Table of density, net spin moment per atom and formation energy for crystals that contain nickel

Each row is one of 16 crystals that contain nickel. The columns give the density, net spin moment per atom and formation energy. These were calculated in the unnamed code with PBE. Expect slightly large volumes from PBE. The densities will be slightly low.

```
crystal      structure  density (g/cm³)  net moment per atom (μB)  formation energy (eV/atom)
MnZnNiO4          Imma             5.57                      0.14                     -1.3741
FeNiPd2O4         C2/m             7.49                      0.25                     -0.7800
NiCu2S3          P-6m2             4.69                      0.06                     -0.1877
AlNi3            P-3m1             7.24                      0.00                     -0.1582
FeNiPdPt          Pmmm            12.63                      1.18                     -0.1439
Mn3NiSb3As5         Pm             7.47                      0.19                     -0.1047
MnFe2Ni5          Pmmm             8.34                      1.53                     -0.0448
VNi2Sb         Heusler             8.63                      0.41                     -0.0386
Fe7Co4Ni3       P4/mmm             8.27                      1.99                     -0.0065
Ni12PdPt2         C2/m            10.99                      0.59                      0.0407
NiAgAuPd            Cm            12.58                      0.13                      0.0597
Ni3Cu3Ir2         P2/c            12.51                      0.24                      0.0773
Ni3Cu3Ir2         P2/m            12.54                      0.24                      0.0810
Co4NiCu3            P2             8.91                      0.90                      0.1098
InCo4Ni2Sb        R-3m             9.33                      0.69                      0.1247
Ni2AgAu           C2/m            12.06                      0.21                      0.2136
```

- The density ranges from 4.69 g/cm³ for NiCu2S3 to 12.63 g/cm³ for FeNiPdPt.
- The density and the formation energy tend to rise together. A higher density mostly goes with a higher formation energy.
- One exception is FeNiPdPt. It has a higher density than Co4NiCu3 (12.63 g/cm³ against 8.91 g/cm³), but a lower formation energy (-0.1439 eV/atom against 0.1098 eV/atom).
- Compare FeNiPd2O4 (density 7.49 g/cm³) with Mn3NiSb3As5 (density 7.47 g/cm³). The density is nearly the same. The formation energy is not: -0.7800 eV/atom against -0.1047 eV/atom.